Table of longitudinal speed of sound, volume per atom and Young's modulus for a set of crystals that contain arsenic

We ran SevenNet-0 calculations in SevenNet 0.13.0 for 11 crystals that contain arsenic. The table gives the resulting longitudinal speed of sound, volume per atom and Young's modulus for each of them.

```
crystal          structure  longitudinal speed of sound (km/s)  volume per atom (Å³)  Young's modulus (GPa)
In2SbAs              P-4m2                                3.28                32.983                     36
In6Sb2AsP3            P31m                                3.43                30.166                     38
LaAs             rock salt                                4.04                29.501                     70
Al2Ga3Sb2As3         I-4m2                                4.07                26.073                     53
Al4BSb3As2              Cm                                4.65                24.533                     62
Al3SbAsP                Cm                                5.51                24.259                     74
Ga5InAs5P               P1                                4.30                24.091                     67
CaGaAsO             P6_3mc                                4.38                19.724                     64
ZrCoAs        half-Heusler                                5.12                16.859                    104
Si2Sb3AsO14             P3                                4.47                14.755                     59
Li2Pd4BiAsO8          P4mm                                3.53                13.280                     54
```

Crystals with a higher Young's modulus mostly have a higher longitudinal speed of sound as well, though the trend is not strict. An exception to this trend shows up with LaAs and Si2Sb3AsO14. Although LaAs has the higher Young's modulus of the two (70 GPa against 59 GPa), its longitudinal speed of sound is lower, at 4.04 km/s against 4.47 km/s. For the 3 entries that contain indium, the mean longitudinal speed of sound comes to 3.67 km/s, while the remaining crystals average 4.47 km/s. The highest longitudinal speed of sound belongs to Al3SbAsP and the lowest longitudinal speed of sound to In2SbAs, with 5.51 km/s and 3.28 km/s respectively.